### Calculated surface energy and mean nearest-neighbour distance of films that contain cobalt

The following table contains calculated values of surface energy and mean nearest-neighbour distance for 9 films that contain cobalt. The calculations were carried out in LAMMPS with EAM.

```
crystal        crystal structure   film  surface energy (J/m²)  mean nearest-neighbour distance (Å)
AlCo(110)              CsCl type  6.0 Å                    2.8                                 2.39
CoNiPt(100)                 Imm2  5.3 Å                    2.6                                 2.51
CoNi2Pt3(110)             P4/mmm  3.8 Å                    2.6                                 2.55
FeCo2Pt3(110)             P4/mmm  5.6 Å                    2.6                                 2.56
FeCoNiPt(110)               P4mm  5.5 Å                    2.3                                 2.47
Ta2Co(101)                I4/mcm  9.7 Å                    2.3                                 2.56
Ta2CoMo(110)             Heusler  4.5 Å                    2.0                                 2.60
FeCo(010)                   Amm2  8.0 Å                    1.8                                 2.43
Fe3Co(110)                 Fm-3m  4.0 Å                    1.6                                 2.42
```

The highest surface energy in the table is found for AlCo(110) (2.8 J/m²), and the lowest surface energy for Fe3Co(110) (1.6 J/m²). A clear link between mean nearest-neighbour distance and surface energy is not apparent in this set of crystals.